**Worked example: density of states near the Fermi level, lattice parameter a and lattice parameter b of crystals of space group F222 that contain silicon**

Here 14 crystals of space group F222 that contain silicon are compared by their density of states near the Fermi level, lattice parameter a and lattice parameter b, each value calculated with PBE as implemented in VASP 6.6.1.

| crystal | DOS within 0.2 eV of the Fermi level (states/eV per atom) | a (Å) | b (Å) |
|---|---|---|---|
| TiNiSi4 | 0.60 | 4.69 | 7.95 |
| NbNiSi4 | 0.70 | 4.61 | 8.07 |
| TaNiSi4 | 0.66 | 4.60 | 8.09 |
| TiVSi4 | 0.34 | 4.69 | 8.13 |
| TiMoSi4 | 0.36 | 4.69 | 8.29 |
| TiWSi4 | 0.33 | 4.69 | 8.31 |
| TiTaSi4 | 0.26 | 4.81 | 8.33 |
| TiNbSi4 | 0.26 | 4.82 | 8.33 |
| VMoSi2Ge2 | 0.58 | 4.72 | 8.47 |
| TiPdSi | 0.82 | 4.88 | 8.47 |
| HfTaSi4 | 0.23 | 4.94 | 8.49 |
| TiPtSi | 0.86 | 4.88 | 8.52 |
| HfTiSi2Ge2 | 0.35 | 5.06 | 8.64 |
| ZrHfSi4 | 0.32 | 5.09 | 8.66 |

Reading down the column, ZrHfSi4 has the largest lattice parameter b, 8.66 Å, and TiNiSi4 the smallest, 7.95 Å. Next, set lattice parameter b against lattice parameter a. On the whole, the crystals with a larger lattice parameter b are those with a larger lattice parameter a. TaNiSi4 runs against this trend. Its lattice parameter b is larger than that of TiNiSi4 (8.09 Å against 7.95 Å), yet its lattice parameter a is smaller (4.60 Å against 4.69 Å). We find a further exception in VMoSi2Ge2 and TiNbSi4. Although VMoSi2Ge2 has the larger lattice parameter b of the two, 8.47 Å compared with 8.33 Å, its lattice parameter a (4.72 Å) is smaller than that of TiNbSi4 (4.82 Å).